## Crystals of space group P4/mmm that contain platinum: net spin moment per atom, density and volume per atom

The following table holds calculated net spin moment per atom, density and volume per atom for 11 crystals of space group P4/mmm that contain platinum. We run all calculations with PBEsol in the unnamed plane-wave code.

| crystal | net moment per atom (μB) | density (g/cm³) | volume per atom (Å³) |
|---|---|---|---|
| Fe6AuPt | 2.02 | 11.97 | 12.6 |
| CoNi6Pt | 0.75 | 11.38 | 11.1 |
| Fe6CuPt | 1.86 | 10.50 | 11.7 |
| CrPt | 0.37 | 15.57 | 13.2 |
| Fe2Ni5Pt | 1.20 | 11.00 | 11.3 |
| Fe5Cu4Pt | 1.35 | 10.23 | 11.8 |
| FeNi2Pt | 1.18 | 12.79 | 12.0 |
| Fe6AgPt | 2.00 | 10.55 | 12.6 |
| CoNi2PtRu4 | 0.32 | 12.87 | 12.5 |
| FeCoPt2 | 1.37 | 15.89 | 13.2 |
| CoNiPt6 | 0.00 | 19.09 | 14.0 |

Of all crystals in the table, CoNiPt6 has the largest volume per atom (14.0 Å³) and CoNi6Pt the smallest (11.1 Å³). In most cases, a higher density goes together with a larger volume per atom. The tendency does not hold for CoNi6Pt and Fe5Cu4Pt. With 11.38 g/cm³ against 10.23 g/cm³, CoNi6Pt has the higher density, yet its volume per atom (11.1 Å³) is smaller than that of Fe5Cu4Pt (11.8 Å³). A further case is FeNi2Pt, which has a higher density than Fe6AgPt (12.79 g/cm³ and 10.55 g/cm³) but a volume per atom that is smaller than the one for Fe6AgPt (12.0 Å³ versus 12.6 Å³). The density follows from two numbers: the mean atomic mass and the volume per atom. Dividing the first, in u, by the second, in Å³, and multiplying by 1.6605 yields g/cm³.